# Crystals that contain phosphorus: Fermi velocity and density of states near the Fermi level

For 6 crystals that contain phosphorus, we calculated the Fermi velocity and density of states near the Fermi level with LDA, using Elk. The results are collected in the table below. Before these calculations, the structures had been relaxed with rev-vdW-DF2. No calculation was needed for the mean atomic mass, which is given by the formula.

```
crystal  structure  mean Fermi velocity (×10⁵ m/s)  mean atomic mass (u)  DOS within 0.2 eV of the Fermi level (states/eV per atom)
PbP          P-3m1                            7.32                 119.1                                                       0.57
WP2         I4/mmm                            6.64                  81.9                                                       0.58
SnPbPF        Amm2                            4.93                  94.0                                                       0.26
AlBPN        P-6m2                            3.67                  20.7                                                       0.51
GaBPN        P-6m2                            3.30                  31.4                                                       0.25
InBPN        P-6m2                            2.36                  42.7                                                       0.86
```

We see no clear connection between the mean atomic mass and the density of states near the Fermi level among these crystals. Replacing one element by the one below it in the same group does not move the density of states near the Fermi level in a single direction: AlBPN 0.51 states/eV per atom, GaBPN 0.25 states/eV per atom, InBPN 0.86 states/eV per atom. The highest density of states near the Fermi level belongs to InBPN, at 0.86 states/eV per atom. The lowest belongs to GaBPN, at 0.25 states/eV per atom. Not every crystal here is known to be makeable. Calculations of this kind cannot show that, and some of these crystals exist only on paper.